**Formation energy and band gap of crystals that contain aluminium**

Below are the formation energy and band gap of 15 crystals that contain aluminium. They were calculated with HSE06. The program was VASP. Mean atomic mass comes directly from the formula. The calculations do not produce it.

```
crystal,structure,formation energy (eV/atom),band gap (eV),mean atomic mass (u)
AlBN2,R3m,-1.047,4.47,16.5
AlSiCN,P3m1,-0.902,4.44,20.3
LuAl2BiO6,P4/mmm,-2.663,4.28,53.4
LaY2Al3O9,Cm,-3.258,3.73,36.1
ZnAlNO,Pmc2_1,-1.614,3.43,30.6
SrAlGaSe4,P4/nbm,-1.322,2.78,71.5
ZnAl4As4Se,R3m,-0.682,2.18,55.2
Al4HgAs4Se,R3m,-0.577,1.93,68.7
AlSiP3,Pnma,-0.381,0.87,29.6
Al5In3Sb4As4,Cm,-0.193,0.76,79.1
Al5GaIn2Sb4As4,P1,-0.197,0.71,76.3
AlGaRu,Fdd2,-0.741,0.61,65.9
AlPd3,Cu3Au type,-0.752,0.00,86.6
Al2PtIr,Heusler,-1.041,0.00,110.3
Al2Ru,antifluorite,-0.421,0.00,51.7
```

The 3 crystals that contain nitrogen have a mean band gap of 4.11 eV. The remaining crystals have a mean of 1.49 eV. As a rule, a higher mean atomic mass goes with a smaller band gap in this table. Compare SrAlGaSe4 with Al2Ru. The mean atomic mass is higher for SrAlGaSe4 (71.5 u against 51.7 u). The band gap is larger for SrAlGaSe4 (2.78 eV against 0.00 eV). This runs against the tendency. The tendency also fails for LuAl2BiO6 and AlSiP3. Here LuAl2BiO6 has a higher mean atomic mass (53.4 u versus 29.6 u). Its band gap, however, is larger (4.28 eV versus 0.87 eV).

Whether each of these crystals can be made is not shown by these calculations. Some have so far existed only on paper.